Point defects in crystals that contain phosphorus: distance to the site's neighbours, change in volume per atom and density of states near the Fermi level

Below are 20 point defects in crystals that contain phosphorus with their distance to the site's neighbours, change in volume per atom and density of states near the Fermi level, all calculated with PBE using VASP.

| crystal | crystal structure | defect | mean distance to neighbours (Å) | change in volume (%) | DOS within 0.4 eV of the Fermi level (states/eV per atom) |
|---|---|---|---|---|---|
| BaCuP | P6_3/mmc | 25% Zn | 2.43 | 1.57 | 0.34 |
| Ta3Nb3As2P4 | Cm | 11.1% Hf | 2.61 | 0.68 | 0.27 |
| NiMoP2 | P6_3/mmc | W-doped, cell of 32 atoms | 2.55 | 0.08 | 0.34 |
| TaW2MoP4 | Pmm2 | 25% Nb | 2.51 | 1.05 | 0.42 |
| InPt5P | P4/mmm | Zn-doped, cell of 28 atoms | 2.83 | −1.25 | 0.26 |
| Ga5AsP2N2 | R3m | 6.67% Mg | 1.98 | −0.24 | 0.10 |
| CoP3 | Im-3 | Cu-doped, cell of 32 atoms | 2.34 | 1.60 | 0.21 |
| MoP | WC type | As-doped, −0.8% biaxial strain in the (0001) plane, cell of 36 atoms | 2.51 | 0.40 | 0.40 |
| Ga4P3N | P-43m | Se-doped, cell of 32 atoms | 2.61 | 4.80 | 0.08 |
| CsMn2P2 | I4/mmm | 10% Cu | 2.36 | −0.24 | 0.69 |
| GaInSbP | P3m1 | 25% Si, +2% biaxial strain in the (0001) plane | 2.56 | 1.19 | 0.21 |
| Li2FeCoP2 | P-4m2 | Ni-doped, cell of 24 atoms | 2.68 | −3.03 | 0.31 |
| TaWMo2P4 | Pmm2 | 25% As, −0.8% biaxial strain in the (001) plane | 2.56 | 2.26 | 0.38 |
| Ga2PN | P3m1 | 25% S, −4.5% biaxial strain in the (0001) plane | 2.36 | 0.95 | 0.14 |
| Ir2P | antifluorite | Au-doped, cell of 24 atoms | 2.53 | 1.02 | 0.28 |
| CoWP | Pnma | 25% V | 2.75 | −1.56 | 0.73 |
| Mg4P2Se | P4/mmm | Bi-doped, cell of 28 atoms | 2.85 | 2.12 | 0.34 |
| Cs2TiPS | Pmmm | Se-doped, cell of 25 atoms | 2.80 | 2.22 | 0.68 |
| AlB4PN4 | R3m | Si-doped, cell of 40 atoms | 1.71 | 1.80 | 0.08 |
| TaP | WC type | 25% Te, −1.2% biaxial strain in the (0001) plane | 2.67 | 5.12 | 0.34 |

- The largest change in volume per atom belongs to TaP with 25% Te, at 5.12 %, and the smallest change in volume per atom to Ni-doped Li2FeCoP2, at −3.03 %.
- Sorting by density of states near the Fermi level does not sort the crystals by change in volume per atom in any clear way.
- Split the table: 3 crystals contain cobalt, with a mean change in volume per atom of −1.00 %. The others average 1.38 %.